**Change in volume per atom and distance to the site's neighbours of point defects in crystals that contain calcium**

We collect here the change in volume per atom and distance to the site's neighbours of 11 point defects in crystals that contain calcium. PBEsol calculations in the unnamed plane-wave code provide every value.

```
crystal     crystal structure                      defect  change in volume (%)  mean distance to neighbours (Å)
CaLa2S4                 I-42d  Se-doped, cell of 28 atoms                 0.834                            3.103
CaTiO3                   Pnma                      25% Ta                 2.655                            1.981
CaCu2O3                  Pmmn  Au-doped, cell of 48 atoms                 1.284                            2.053
CaCuP                P6_3/mmc  Au-doped, cell of 24 atoms                 1.830                            2.425
BaCaTi2O6                Amm2  Sr-doped, cell of 40 atoms                −2.197                            2.776
Ca2AsH                 P4/mmm   P-doped, cell of 32 atoms                −0.709                            2.999
CaNi4O8                  R-3m   S-doped, cell of 26 atoms                 1.073                            2.195
CaSeO4                 I4_1/a   F-doped, cell of 24 atoms                 1.997                            2.205
Ca2VO3                   C2/m  Zr-doped, cell of 48 atoms                 0.958                            2.237
CaNbPd6                P4/mmm  La-doped, cell of 32 atoms                 0.995                            2.903
SrCaZr2Al8                R3m  Nb-doped, cell of 48 atoms                −0.676                            3.153
```

At the top of the range in change in volume per atom stands CaTiO3 with 25% Ta with 2.655 %. At the bottom stands Sr-doped BaCaTi2O6 with −2.197 %. The table shows a tendency for the change in volume per atom to decrease as the distance to the site's neighbours increases. Se-doped CaLa2S4 and Sr-doped BaCaTi2O6 run against this trend: Se-doped CaLa2S4 has the larger distance to the site's neighbours (3.103 Å against 2.776 Å), yet its change in volume per atom is larger, 0.834 % against −2.197 %.